The table below lists the surface energy, band gap, electron affinity and ionisation energy of 18 films with (010) faces, calculated with r2SCAN in GPAW.

```
crystal          crystal structure    film  surface energy (J/m²)  band gap (eV)  electron affinity (eV)  ionisation energy (eV)
InAlN2(010)                     Cm   8.3 Å                   1.79           1.40                    4.04                   5.443
ZnHg2Te3(010)                 Imm2   6.9 Å                   0.19           1.34                    3.87                   5.210
Ga2InAs3(010)                 Imm2   6.2 Å                   0.71           0.40                    4.85                   5.250
AlIn2Sb3(010)                 Imm2  13.6 Å                   0.47           1.07                    3.75                   4.824
BiSeI(010)                    Pnma   4.2 Å                   0.19           2.38                    3.96                   6.340
Al2InSb3(010)                 Imm2  20.2 Å                   0.64           0.86                    4.09                   4.946
PbSnS2(010)                   Amm2   8.2 Å                   0.28           1.42                    3.98                   5.396
Al4Sb2AsP(010)                  Cm  10.4 Å                   0.66           0.81                    4.41                   5.221
CaH2(010)                     Pnma   5.3 Å                   0.74           3.88                    0.86                   4.739
ZrHfO4(010)                   Pmmn   5.4 Å                   1.95           3.00                    1.95                   4.941
HfO2(010)                   P2_1/c  10.3 Å                   2.92           2.27                    1.50                   3.767
Al6SbAs3P2(010)                 Cm  12.1 Å                   0.78           1.76                    3.73                   5.485
MgHf2O5(010)                  Cmcm  10.3 Å                   1.95           4.05                    3.34                   7.383
OsP2(010)                     Pnnm  11.8 Å                   1.98           0.76                    4.80                   5.555
InI(010)                      Cmcm  18.6 Å                   0.10           1.68                    3.13                   4.819
Bi2O3(010)                  P2_1/c   8.1 Å                   0.26           2.96                    2.33                   5.289
Ag2S(010)                     Cmcm  10.4 Å                   0.26           1.70                    4.37                   6.077
Al4AsP3(010)                    Cm   7.9 Å                   0.97           1.70                    4.23                   5.926
```

The electron affinity and the band gap tend to move in opposite directions: crystals with a larger electron affinity mostly show a smaller band gap. Ag2S(010) departs from this tendency: its electron affinity is larger than that of AlIn2Sb3(010) (4.37 eV against 3.75 eV), yet its band gap is larger (1.70 eV against 1.07 eV). Averaged over the 4 crystals that contain oxygen, the band gap is 3.07 eV. For the others, the mean is 1.51 eV.